Surface energy, band gap and electron affinity in a set of films that contain sulfur

We calculated the surface energy, band gap and electron affinity of 7 films that contain sulfur with r2SCAN in VASP, and the table collects the results.

| crystal | crystal structure | film | surface energy (J/m²) | band gap (eV) | electron affinity (eV) |
|---|---|---|---|---|---|
| MgCdSeS(11-20) | P3m1 | 12.5 Å | 0.42 | 2.4 | 3.8 |
| Zn2CdSeS2(100) | I-4m2 | 5.9 Å | 0.50 | 2.3 | 3.7 |
| ThSO(100) | P4/nmm | 5.9 Å | 1.24 | 2.9 | 2.7 |
| CdHgTeS(11-20) | P3m1 | 6.6 Å | 0.17 | 1.7 | 4.1 |
| BaS(11-20) | NiAs type | 10.9 Å | 0.68 | 2.2 | 1.9 |
| MgZn2CdS4(010) | Cm | 7.8 Å | 0.48 | 3.0 | 3.5 |
| Cd2SeS(100) | Pmn2_1 | 4.3 Å | 0.34 | 2.4 | 3.7 |

The highest surface energy belongs to ThSO(100), at 1.24 J/m². The lowest belongs to CdHgTeS(11-20), at 0.17 J/m². Comparing any two crystals, the one with the larger electron affinity usually has the lower surface energy. MgCdSeS(11-20) and Cd2SeS(100) go against this tendency: MgCdSeS(11-20) has the larger electron affinity (3.8 eV against 3.7 eV), yet its surface energy, 0.42 J/m², is higher than that of Cd2SeS(100), 0.34 J/m².